For 10 zinc-doped crystals, the change in volume per atom and distance to the site's neighbours were calculated with PBEsol, using VASP, and the results are collected in the following table.

| crystal | crystal structure | defect | change in volume (%) | mean distance to neighbours (Å) |
|---|---|---|---|---|
| LiH | I4/mmm | Zn-doped, −1% biaxial strain in the (001) plane, cell of 54 atoms | 1.11 | 1.866 |
| CoCuO4 | Cmmm | Zn-doped, cell of 24 atoms | 2.00 | 1.970 |
| AlGaCu2O4 | P-3m1 | Zn-doped, −1.2% biaxial strain in the (0001) plane, cell of 32 atoms | 0.15 | 2.026 |
| Li2O | antifluorite | Zn-doped, cell of 24 atoms | 7.04 | 2.127 |
| GaInP2 | R3m | Zn-doped, cell of 28 atoms | -2.21 | 2.336 |
| CdSe | zinc blende | Zn-doped, cell of 32 atoms | -1.46 | 2.464 |
| AlGa2Sb3 | I-4m2 | Zn-doped, −1% biaxial strain in the (001) plane, cell of 30 atoms | -0.35 | 2.600 |
| InSb | zinc blende | Zn-doped, cell of 32 atoms | -1.68 | 2.639 |
| InCo3PbS2 | R-3m | Zn-doped, cell of 28 atoms | -1.17 | 2.679 |
| NaAuTe | P6_3/mmc | Zn-doped, cell of 24 atoms | -1.90 | 2.694 |

Of the crystals listed, Zn-doped Li2O has the largest change in volume per atom (7.04 %), while Zn-doped GaInP2 has the smallest change in volume per atom (-2.21 %). Crystals with a larger change in volume per atom are generally found to have a smaller distance to the site's neighbours, although the trend is not followed in every case. Exceptions do occur. For Zn-doped InCo3PbS2, a change in volume per atom of -1.17 % is found together with a distance to the site's neighbours of 2.679 Å, and for Zn-doped GaInP2, a change in volume per atom of -2.21 % together with a distance to the site's neighbours of 2.336 Å. Thus Zn-doped InCo3PbS2 has the larger change in volume per atom, but its distance to the site's neighbours is larger. If the crystals that contain oxygen are taken separately, 3 in number, their mean change in volume per atom is found to be 3.06 %, compared with -1.09 % for the remainder.